The table lists 13 films with (0001) faces with their density of states near the Fermi level and work function. All values were calculated with r2SCAN in VASP. The crystal structures were relaxed beforehand with another method, PBEsol.

\begin{tabular}{lrrrr}
\hline
crystal & crystal structure & film & DOS within 0.2 eV of the Fermi level (states/eV per atom) & work function (eV) \\
\hline
Ti3In(0001) & P6\_3/mmc & 9.5 Å & 1.542 & 4.3 \\
Ni3Sn(0001) & P6\_3/mmc & 4.2 Å & 1.378 & 4.7 \\
Zr3Hf3Al2(0001) & – & 10 Å, Hf at the surface & 1.321 & 4.3 \\
Ru3Mo(0001) & P6\_3/mmc & 6.5 Å & 1.009 & 4.8 \\
Ni3S2(0001) & R32 & 7.0 Å & 0.977 & 5.3 \\
CoNi2(0001) & P-3m1 & 12.0 Å & 0.961 & 4.7 \\
VSi2(0001) & P6\_222 & 12.6 Å & 0.786 & 4.2 \\
TaGe2(0001) & P6\_222 & 9.0 Å & 0.784 & 4.4 \\
BaSn3(0001) & – & 8 Å, Sn at the surface & 0.634 & 3.6 \\
NbMoSi4(0001) & – & 9 Å, Mo at the surface & 0.566 & 4.4 \\
BaPb3(0001) & R-3m & 5.7 Å & 0.438 & 2.6 \\
AgAuPd(0001) & – & 14 Å, Pd at the surface & 0.422 & 5.2 \\
TiCoO3(0001) & R-3 & 18.4 Å & 0.286 & 4.6 \\
\hline
\end{tabular}

In this table, the work function and the density of states near the Fermi level show no clear relation. Ti3In(0001) has the highest density of states near the Fermi level in the table, 1.542 states/eV per atom. TiCoO3(0001) has the lowest, 0.286 states/eV per atom.